### Maximum shift of a host atom, outward shift of the neighbours, density of states near the Fermi level and defect formation energy for point defects in crystals that contain hafnium

The table below lists the maximum shift of a host atom, outward shift of the neighbours, density of states near the Fermi level and defect formation energy of 8 point defects in crystals that contain hafnium, all calculated with PBEsol in VASP 6.6.1.

```
crystal    crystal structure                                                                defect  max. shift of a host atom (Å)  mean outward shift of neighbours (Å)  DOS within 0.4 eV of the Fermi level (states/eV per atom)  defect formation energy (eV)
Hf2Ti2C3N                R3m                                     C-on-N antisite, cell of 32 atoms                           0.02                                   0.0                                                      0.183                           2.1
Hf2CN                   P2/m                            Hf vacancy (site 4 of 4), cell of 23 atoms                           0.11                                   0.1                                                      0.184                           6.7
HfSi2                   Cmcm                                          Hf vacancy, cell of 29 atoms                           0.22                                  -0.1                                                      0.225                           3.2
HfTiCN                 I-4m2                   N vacancy (next to 4 Hf and 2 Ti), cell of 31 atoms                           0.07                                   0.1                                                      0.299                           3.7
HfTiSi4                 F222                                   Si-on-Ti antisite, cell of 36 atoms                           0.12                                   0.1                                                      0.368                           4.1
HfTiSi2               Pmn2_1                                          Hf vacancy, cell of 31 atoms                           0.13                                  -0.1                                                      0.440                           3.9
ZrHf                 WC type  Hf vacancy, +3% biaxial strain in the (0001) plane, cell of 35 atoms                           0.04                                   0.0                                                      1.026                           2.4
MgZrHf2                 Pmm2                     Zr-on-Hf antisite (site 3 of 4), cell of 24 atoms                           0.01                                   0.0                                                      1.035                           0.0
```

Looking down the maximum shift of a host atom column, the largest value belongs to the Hf vacancy in HfSi2 (0.22 Å) and the smallest to the Zr-on-Hf antisite in MgZrHf2 (0.01 Å). As a rule, the maximum shift of a host atom and the defect formation energy rise together here, although the rule need not hold for every pair. A case that runs against it is the Hf vacancy in HfSi2, whose maximum shift of a host atom of 0.22 Å exceeds the 0.11 Å of the Hf vacancy in Hf2CN, while its defect formation energy of 3.2 eV is lower than the value for the Hf vacancy in Hf2CN, 6.7 eV. Of the crystals in the table, 3 contain silicon. Their mean maximum shift of a host atom is 0.16 Å, compared with 0.05 Å for all the others. We consider neutral defects only, with energies given for atoms exchanged with the pure elements.